**Calculated work function, surface energy, density of states near the Fermi level and mean nearest-neighbour distance of films with (100) faces that contain nitrogen**

Calculations with PBEsol in the unnamed plane-wave code gave the work function, surface energy, density of states near the Fermi level and mean nearest-neighbour distance of 13 films with (100) faces that contain nitrogen, which are collected in the table below.

| crystal | crystal structure | film | work function (eV) | surface energy (J/m²) | DOS within 0.2 eV of the Fermi level (states/eV per atom) | mean nearest-neighbour distance (Å) |
|---|---|---|---|---|---|---|
| AlB2PN2(100) | Imm2 | 7.7 Å | 4.51 | 1.59 | 0.14 | 1.55 |
| Ga3Sb2N(100) | I-4m2 | 7.8 Å | 4.28 | 0.23 | 0.17 | 2.28 |
| Zr3Hf2N5(100) | C2/m | 9.3 Å | 3.99 | 2.87 | 0.31 | 2.13 |
| Nb2AlN3(100) | C2/m | 9.3 Å | 3.60 | 2.88 | 0.35 | 2.01 |
| Ti4MoN5(100) | C2/m | 17.2 Å | 4.10 | 2.91 | 0.38 | 2.03 |
| Ti3Cr2N5(100) | C2/m | 4.2 Å | 4.67 | 2.55 | 0.44 | 1.86 |
| VWN2(100) | Imm2 | 9.8 Å | 4.48 | 2.93 | 0.47 | 2.05 |
| HfTiN(100) | Cmmm | 13.9 Å | 3.62 | 2.31 | 0.61 | 2.11 |
| Zr3HfN4(100) | Imm2 | 6.3 Å | 3.78 | 2.75 | 0.63 | 2.13 |
| Ti2N(100) | I4_1/amd | 8.2 Å | 3.31 | 2.09 | 0.64 | 2.02 |
| TaNb3N4(100) | Imm2 | 5.9 Å | 3.94 | 2.89 | 0.67 | 2.06 |
| ZrHfN(100) | Cmmm | 11.2 Å | 3.56 | 2.34 | 0.70 | 2.21 |
| Zr2N(100) | rutile | 10.7 Å | 3.36 | 2.62 | 0.90 | 2.22 |

A smaller work function was usually found in the crystals whose density of states near the Fermi level was higher. This tendency did not hold for Ti3Cr2N5(100) and Ga3Sb2N(100). Although Ti3Cr2N5(100) had the higher density of states near the Fermi level (0.44 states/eV per atom against 0.17 states/eV per atom), its work function of 4.67 eV was larger than the 4.28 eV of Ga3Sb2N(100). The largest work function in the table was that of Ti3Cr2N5(100) (4.67 eV), and the smallest was that of Ti2N(100) (3.31 eV).